### Computed band gaps of selected crystals that contain calcium

Listed here are the band gaps of 13 crystals that contain calcium, as obtained from WC calculations run in GPAW 26.7.0. All structures come from a preceding relaxation carried out with PBE. The mean atomic mass column needs no calculation, since it follows from the formula alone.

```
crystal,band gap (eV),mean atomic mass (u)
CaIr2 (cubic Laves),0.0,142
CaAg (Cmcm),0.0,74
Ca6InAu (C2/m),0.0,69
CaZn3Se4 (Amm2),1.2,69
CaMgHf2P4 (P4/mmm),0.0,68
Ca6AlAu (C2/m),0.0,58
BaCa3S (Pm-3m),0.0,58
CaZn3S4 (Amm2),1.8,46
Ca2ZrHfO6 (P4mm),3.5,45
CaZrO3 (Cm),3.0,36
CaBe2AsP (C2/m),0.6,33
CaSO4 (F-43m),5.2,23
CaMgH4 (P2_1/m),2.2,11
```

Averaged over the 3 crystals that contain oxygen, the band gap is 3.9 eV. The remaining crystals give a mean of 0.6 eV. In most cases, the crystals with a larger band gap are those with a lower mean atomic mass. One exception is CaZn3Se4. Its band gap is larger than that of Ca6AlAu (1.2 eV against 0.0 eV), and still its mean atomic mass, at 69 u, is higher than that of Ca6AlAu, at 58 u.

A word of caution: some of the crystals listed here exist only on paper, and calculations of this kind do not show whether all of them can be made.